## Computed gap between filled and empty levels and maximum shift of a host atom for selenium vacancies in crystals that contain selenium

For 9 selenium vacancies in crystals that contain selenium, the gap between filled and empty levels and maximum shift of a host atom were calculated with PBE in VASP and are given in the table.

```
crystal	crystal structure	defect	gap between filled and empty levels (eV)	max. shift of a host atom (Å)
MgZn3Se2S2	P3m1	Se vacancy (next to 3 Mg and 1 Zn), cell of 31 atoms	1.03	0.371
Mo3Se2S4	–	Se vacancy, sheet, cell of 35 atoms	1.04	0.102
Zn2SeS	P3m1	Se vacancy (site 2 of 3), cell of 35 atoms	1.36	0.514
Zn3Cd3Se2S4	P3m1	Se vacancy (next to 3 Cd and 1 Zn), cell of 35 atoms	1.15	0.581
Hg2SeS	P3m1	Se vacancy, −3% biaxial strain in the (0001) plane, cell of 35 atoms	0.21	0.733
Zn2Hg2SeS3	Pmm2	Se vacancy, cell of 31 atoms	1.04	0.813
BiSbTe2Se	–	Se vacancy, sheet, cell of 34 atoms	0.53	0.174
Cd5TeSe4	R3m	Se vacancy (site 4 of 4), cell of 29 atoms	0.15	0.907
Mn6TeSe5	R32	Se vacancy (site 2 of 2), cell of 23 atoms	0.00	0.253
```

- The values of maximum shift of a host atom span from 0.907 Å for the Se vacancy in Cd5TeSe4 down to 0.102 Å for the Se vacancy in Mo3Se2S4.
- Sorting by the gap between filled and empty levels gives no clear order in the maximum shift of a host atom.
- With a gap between filled and empty levels of 1.03 eV, the Se vacancy in MgZn3Se2S2 is close to the Se vacancy in Zn2Hg2SeS3 at 1.04 eV. The maximum shift of a host atom of the Se vacancy in MgZn3Se2S2, 0.371 Å, differs clearly from the 0.813 Å of the Se vacancy in Zn2Hg2SeS3.